The table below lists the density, band gap and volume per atom of 9 crystals that contain oxygen, all calculated with r2SCAN+D3(BJ) in the unnamed code.

```
crystal,structure,density (g/cm³),band gap (eV),volume per atom (Å³)
LiGeBO4,I-4,3.717,5.56,9.852
TiGeO4,P6_3mc,2.273,4.87,22.462
La2MgHfO6,R-3,7.402,4.86,12.936
ScGaIn2O6,R3,6.320,3.13,11.570
MgSnO2,Imma,4.466,2.02,16.267
Zn3GaInO6,R3m,6.180,1.58,11.643
ZnO,P4_2/mnm,5.530,1.22,12.218
RbWO3,cubic perovskite,8.487,0.00,12.416
Hf3WO8,P-4m2,10.985,0.00,10.673
```

As a rule, a higher density goes along with a smaller band gap in this table, though it doesn't hold for every pair. La2MgHfO6 and ZnO go against it. The density of La2MgHfO6 is higher than that of ZnO (7.402 g/cm³ and 5.530 g/cm³), but the band gap of La2MgHfO6 is larger: 4.86 eV compared with 1.22 eV. These results don't settle whether all of the crystals can be made. Some are known only from calculations.